### Surface energy and mean nearest-neighbour distance of films that contain cobalt

Each row gives surface energy and mean nearest-neighbour distance for one of 7 films that contain cobalt. The numbers were calculated with MACE-MPA-0, using MACE.

```
crystal          crystal structure    film  surface energy (J/m²)  mean nearest-neighbour distance (Å)
FeCoSi4(11-20)                R-3m   7.6 Å                    1.5                               2.2873
CoRuSi2(001)                  P2_1  13.7 Å                    2.0                               2.3440
CaZrCo4Si4(010)               C2/m   5.7 Å                    2.0                               2.3578
CoPdSi2(100)                  P2_1  13.9 Å                    1.1                               2.3696
CoGe(100)                     C2/m  11.3 Å                    1.7                               2.3790
TiAl2Co(11-20)                 R3m   5.7 Å                    1.4                               2.4037
CoPt(11-20)                WC type   9.4 Å                    2.1                               2.5165
```

Of all entries, CoPt(11-20) has the largest mean nearest-neighbour distance, 2.5165 Å. FeCoSi4(11-20) has the smallest one, 2.2873 Å. Sorting by surface energy does not bring any clear order into the mean nearest-neighbour distance.